### Point defects in crystals that contain boron: calculated change in volume per atom, distance to the site's neighbours and density of states near the Fermi level

Calculations with BEEF-vdW in VASP 6.6.1 provide the change in volume per atom, distance to the site's neighbours and density of states near the Fermi level of the 6 point defects in crystals that contain boron compiled below.

| crystal | crystal structure | defect | change in volume (%) | mean distance to neighbours (Å) | DOS within 0.4 eV of the Fermi level (states/eV per atom) |
|---|---|---|---|---|---|
| Fe2B | I4/mcm | 6.25% Ga | 2.780 | 2.3146 | 0.73 |
| VB2 | P6/mmm | W-doped, cell of 24 atoms | 1.800 | 2.3401 | 0.42 |
| Ru2B3 | P6_3/mmc | Ag-doped, cell of 40 atoms | 1.267 | 2.2966 | 0.25 |
| MoB2 | P6/mmm | 12.5% Nb | 0.618 | 2.4277 | 0.49 |
| Mo3B2 | P4/mbm | Nb-doped, cell of 30 atoms | 0.584 | 2.6515 | 0.54 |
| TiB2 | P6/mmm | 6.25% Nb | 0.529 | 2.4046 | 0.17 |

The data show a tendency for the distance to the site's neighbours to be smaller in crystals whose change in volume per atom is larger. Fe2B with 6.25% Ga and Ag-doped Ru2B3 depart from this tendency. Fe2B with 6.25% Ga has the larger change in volume per atom (2.780 % against 1.267 %), yet its distance to the site's neighbours (2.3146 Å) is larger than that of Ag-doped Ru2B3 (2.2966 Å). The change in volume per atom of Fe2B with 6.25% Ga, 2.780 %, is the largest change in volume per atom in the set. At the other end lies TiB2 with 6.25% Nb, with 0.529 %.